# Crystals of space group P4/mmm: Fermi velocity and density of states near the Fermi level

Calculated data: Fermi velocity and density of states near the Fermi level of 13 crystals of space group P4/mmm. Method: revPBE. Program: SIESTA. Relaxation of the structures was done earlier, with PBEsol. The mean atomic mass is not a calculated result. It follows from the formula.

```
crystal	mean Fermi velocity (×10⁵ m/s)	mean atomic mass (u)	DOS within 0.2 eV of the Fermi level (states/eV per atom)
Ti2CoCu	2.71	55	1.141
TiCu2W	3.35	90	1.027
TiCo2W	3.02	87	0.969
TiNi2W	2.89	87	0.968
MnFe3	2.58	56	0.940
TiRh2W	4.12	109	0.881
FeCoO2	1.34	37	0.787
TiRu2W	4.77	108	0.683
Mn2ZnAl	3.75	51	0.669
Fe3Co	3.79	57	0.509
TaWCN	6.58	98	0.503
HfTiN2	7.62	64	0.395
TiTaC2	7.06	63	0.291
```

A higher density of states near the Fermi level mostly goes with a lower Fermi velocity in this table. Compare TiCu2W with FeCoO2. TiCu2W has the higher density of states near the Fermi level (1.027 states/eV per atom against 0.787 states/eV per atom), but its Fermi velocity is higher (3.35 ×10⁵ m/s against 1.34 ×10⁵ m/s).